# The minimum direct gap and ionisation energy of films that contain arsenic

We calculated the minimum direct gap and ionisation energy of 9 films that contain arsenic with r2SCAN in the unnamed code, and the results are listed below.

| crystal | crystal structure | film | minimum direct gap (eV) | ionisation energy (eV) |
|---|---|---|---|---|
| MgBe2As2(11-20) | P-3m1 | 3.8 Å | 2.2 | 5.5 |
| CdPbAsP(010) | Cc | 8.6 Å | 0.7 | 5.2 |
| Al3InSb3As(11-20) | R3m | 17.3 Å | 0.7 | 4.8 |
| Ga2AsP(11-20) | R3m | 11.8 Å | 1.8 | 5.3 |
| AlGaAsP(010) | Cm | 5.9 Å | 0.7 | 5.6 |
| KNa2AsO4(100) | I-42m | 5.7 Å | 4.0 | 6.2 |
| AlGaAsN(11-20) | P3m1 | 5.3 Å | 1.5 | 5.2 |
| Nb2AsP(010) | Imm2 | 3.4 Å | 0.2 | 5.0 |
| ZnInAsTe(11-20) | R3m | 10.7 Å | 1.1 | 5.3 |

Of all the crystals in the table, KNa2AsO4(100) has the highest ionisation energy at 6.2 eV, while Al3InSb3As(11-20) has the lowest ionisation energy at 4.8 eV. On the whole, crystals with a higher ionisation energy also have a larger minimum direct gap, though not every pair follows this. AlGaAsP(010) goes against this: its ionisation energy is higher than that of AlGaAsN(11-20) (5.6 eV against 5.2 eV), yet its minimum direct gap is smaller (0.7 eV against 1.5 eV).